Computed mean nearest-neighbour distance, formation energy and density for crystals of space group Pm

The table lists the mean nearest-neighbour distance, formation energy and density of 12 crystals of space group Pm, calculated with PBEsol in VASP.

| crystal | mean nearest-neighbour distance (Å) | formation energy (eV/atom) | density (g/cm³) |
|---|---|---|---|
| NaTlH2O2 | 1.427 | -1.06 | 5.062 |
| HfSiGeSnO8 | 1.902 | -2.41 | 6.982 |
| HfTiRu2N2 | 2.062 | -0.71 | 10.424 |
| Al4AsP2N | 2.155 | -0.54 | 2.982 |
| Na5In3O4 | 2.199 | -1.04 | 3.817 |
| La3Lu4YO12 | 2.218 | -3.58 | 8.210 |
| Ni3PdGe4 | 2.364 | -0.39 | 8.605 |
| TiNi2PdSi4 | 2.373 | -0.52 | 6.035 |
| Zn4TeSeS2 | 2.374 | -0.62 | 4.995 |
| TaNbW2Se8 | 2.506 | -0.43 | 8.748 |
| AlIn3As4 | 2.555 | -0.24 | 5.202 |
| Cd2Hg2Te3Se | 2.732 | -0.27 | 6.852 |

Where the mean nearest-neighbour distance is larger, the formation energy is mostly higher too. An exception is La3Lu4YO12: its mean nearest-neighbour distance is larger than that of HfTiRu2N2 (2.218 Å against 2.062 Å), yet its formation energy is lower (-3.58 eV/atom against -0.71 eV/atom). The mean nearest-neighbour distance hardly separates Na5In3O4 from La3Lu4YO12, at 2.199 Å and 2.218 Å, while the formation energy does, at -1.04 eV/atom and -3.58 eV/atom. No crystal in the table exceeds the mean nearest-neighbour distance of Cd2Hg2Te3Se (2.732 Å), and none falls below that of NaTlH2O2 (1.427 Å).